For 14 crystals of three elements, we calculated the mean nearest-neighbour distance and maximum zone-centre phonon frequency without LO shift with SevenNet-0, using SevenNet. The results are collected in the table below. The mean atomic mass in the table is not a calculated quantity. It follows directly from the chemical formula.

| crystal | structure | mean nearest-neighbour distance (Å) | max. phonon at Γ, no LO shift (cm⁻¹) | mean atomic mass (u) |
|---|---|---|---|---|
| TiHI | P6_3/mmc | 2.0970 | 2576 | 58.59 |
| LuTaO4 | Pmn2_1 | 1.9465 | 949 | 69.99 |
| ScHfC2 | R-3m | 2.3273 | 749 | 61.87 |
| W2CO | P-6m2 | 2.2349 | 728 | 98.92 |
| ZrHf3O8 | P-4m2 | 2.0722 | 638 | 62.89 |
| Ir3RuO8 | R-3 | 2.0131 | 594 | 67.14 |
| Hf5NbN6 | C2/m | 2.2267 | 516 | 89.12 |
| TiNbO4 | P2_1/c | 2.0256 | 507 | 34.13 |
| HfNb2N3 | Immm | 2.1903 | 445 | 67.72 |
| Au6Si2B | P-62m | 2.5007 | 425 | 138.76 |
| ScTiCo4 | F-43m | 2.5186 | 380 | 54.76 |
| Pd4Si3Ge | P2_1/m | 2.4735 | 329 | 72.82 |
| CoRuSn2 | P2_1 | 2.6080 | 220 | 99.36 |
| FeCo2Pb | Heusler | 2.6316 | 155 | 95.23 |

The maximum zone-centre phonon frequency without LO shift and the mean nearest-neighbour distance largely run against each other here: a higher maximum zone-centre phonon frequency without LO shift usually comes with a smaller mean nearest-neighbour distance. One departure concerns ScHfC2 and TiNbO4. With 749 cm⁻¹, ScHfC2 has a higher maximum zone-centre phonon frequency without LO shift than TiNbO4 with 507 cm⁻¹, but its mean nearest-neighbour distance is larger: 2.3273 Å compared with 2.0256 Å. The maximum zone-centre phonon frequency without LO shift is highest for TiHI (2576 cm⁻¹) and lowest for FeCo2Pb (155 cm⁻¹). Averaged over the 3 crystals that contain titanium, the maximum zone-centre phonon frequency without LO shift is 1154 cm⁻¹. For the remaining crystals it is 523 cm⁻¹.